## Computed change in volume per atom and substitution energy of selected germanium-doped crystals that contain tellurium

This file covers 6 germanium-doped crystals that contain tellurium. Their change in volume per atom and substitution energy are results of calculations with rVV10 in the unnamed code, not measured values.

| crystal | crystal structure | defect | change in volume (%) | substitution energy (eV) |
|---|---|---|---|---|
| Bi4Sb2Te9 | C2/m | Ge-doped, cell of 30 atoms | -1.2 | 0.342 |
| Bi3SbTe5Se | Cm | Ge-doped, cell of 40 atoms | -0.8 | 0.360 |
| In3Te4 | R-3m | Ge-doped, cell of 28 atoms | -0.6 | 0.527 |
| Bi4Sb2Te8S | C2/m | Ge-doped, cell of 30 atoms | -1.6 | 0.625 |
| Zn3In2Te6 | P3m1 | Ge-doped, cell of 33 atoms | -0.5 | 0.800 |
| WTe2 | P6_3/mmc | Ge-doped, cell of 24 atoms | -0.1 | 1.502 |

Values of the change in volume per atom lie between -1.6 %, for Ge-doped Bi4Sb2Te8S, and -0.1 %, for Ge-doped WTe2. A higher substitution energy goes, for most of the crystals, with a larger change in volume per atom. One case that departs from this is Ge-doped Bi4Sb2Te8S, whose substitution energy of 0.625 eV exceeds the 0.360 eV of Ge-doped Bi3SbTe5Se, while its change in volume per atom of -1.6 % is smaller than the -0.8 % of Ge-doped Bi3SbTe5Se. Averaged over the 3 crystals that contain antimony, the change in volume per atom is -1.2 %, while the remaining crystals average -0.4 %. All defects in this set are neutral. Their energies refer to exchange of atoms with the pure elements.